Densities of states near the Fermi level of crystals of space group P4/mmm that contain oxygen

Using VASP 6.6.1 with TPSS, the densities of states near the Fermi level were calculated for 8 crystals of space group P4/mmm that contain oxygen. The table below shows what came out. Before these calculations, the crystal structures had been relaxed with PBE. We should keep in mind that the mean atomic mass is not a calculated result. It is simply read off from the formula.

```
crystal    DOS within 0.2 eV of the Fermi level (states/eV per atom)  mean atomic mass (u)
Sr2VInO6                                                        0.08                 43.70
Sr2VAlO6                                                        0.09                 34.92
Sr2VGaO6                                                        0.09                 39.19
TiMnPb2O6                                                       0.13                 61.32
La2AlRuO6                                                       0.22                 50.19
TiNbPb2O6                                                       0.25                 65.12
La2ScFeO6                                                       0.42                 47.46
KScNb2O6                                                        0.49                 36.59
```

Among these crystals, the density of states near the Fermi level is highest for KScNb2O6, where it reaches 0.49 states/eV per atom. It is lowest for Sr2VInO6, at 0.08 states/eV per atom. The density of states near the Fermi level and the mean atomic mass show no clear connection in these results. We can split the table into two groups. The 3 crystals that contain vanadium have an average density of states near the Fermi level of 0.09 states/eV per atom, and the other crystals average 0.30 states/eV per atom.